Maximum atomic spin moment and band gap on the k-point mesh of crystals that contain oxygen

The numbers in this table are calculated, not measured: maximum atomic spin moment and band gap on the k-point mesh for 11 crystals that contain oxygen, from r2SCAN runs in VASP. The crystal structures were relaxed beforehand with PBE+U. Gaps under 0.1 eV are given as zero. Mean atomic mass comes straight from the formula, not from the calculations.

```
crystal      structure  mean atomic mass (u)  max. spin moment of an atom (μB)  gap on the k-point mesh (eV)
Sr3MnCr2O9    P6_3/mmc                 37.72                              2.64                          0.00
Mn2TeO6       P4_2/mnm                 37.05                              3.81                          0.00
Rb2Fe2Si2O7      P-31m                 34.68                              3.67                          0.19
Ca3CoIrO6         C2/c                 42.49                              2.71                          0.27
SrMn2Al2O7        C2/c                 30.29                              3.71                          0.60
MgCo2SnO6         Amm2                 35.69                              2.85                          0.87
MnZnBi2O6           R3                 63.43                              2.89                          1.26
V3AlPb4O13         R3m                 57.93                              0.00                          1.26
TaVSb2O8           P-1                 50.28                              0.00                          1.54
Ta2Mn2Ni2O9      P-3c1                 48.88                              4.47                          1.66
Ba2MnWO6         Fm-3m                 60.94                              4.50                          1.74
```

Roughly speaking, band gap on the k-point mesh follows mean atomic mass: a higher mean atomic mass mostly goes with a larger band gap on the k-point mesh. Sr3MnCr2O9 and SrMn2Al2O7 don't fit this. The mean atomic mass of Sr3MnCr2O9 is higher (37.72 u vs. 30.29 u), but its band gap on the k-point mesh of 0.00 eV is smaller than the 0.60 eV of SrMn2Al2O7. Same story for MnZnBi2O6 versus Ta2Mn2Ni2O9. The mean atomic mass of MnZnBi2O6 is higher, 63.43 u compared with 48.88 u, but its band gap on the k-point mesh is smaller, at 1.26 eV against 1.66 eV for Ta2Mn2Ni2O9.